### Films that contain zirconium and their work function and surface energy

So far, 9 films that contain zirconium have been calculated with PBEsol in the unnamed plane-wave code, and their work function and surface energy are listed in the table.

```
crystal,crystal structure,film,work function (eV),surface energy (J/m²)
ZrHfC2(11-20),P-6m2,6.7 Å,3.65,3.39
ZrB2(10-11),P6/mmm,10.8 Å,4.17,3.19
Zr3C2N(10-10),P6_322,9.7 Å,3.31,2.94
ZrAg(001),P4/nmm,19.6 Å,4.06,2.50
ZrHf3O8(100),Cmmm,3.4 Å,5.88,2.11
Zr2Ni(101),I4/mcm,10.0 Å,3.63,1.98
Zr3O2(10-11),R-3c,11.5 Å,2.95,1.87
ZrCrCN(11-20),P3m1,7.6 Å,3.19,1.49
LuZr(010),Cm,6.6 Å,3.07,1.47
```

The largest work function in the table belongs to ZrHf3O8(100), at 5.88 eV, and the smallest to Zr3O2(10-11), at 2.95 eV. Looking across the table, work function and surface energy tend to rise together, although the trend is not strict. Against this trend, ZrHf3O8(100) has a larger work function than ZrHfC2(11-20) (5.88 eV and 3.65 eV), but its surface energy of 2.11 J/m² is lower than the 3.39 J/m² of ZrHfC2(11-20). With almost equal work functions, 3.65 eV for ZrHfC2(11-20) and 3.63 eV for Zr2Ni(101), the two still differ in surface energy: 3.39 J/m² against 1.98 J/m².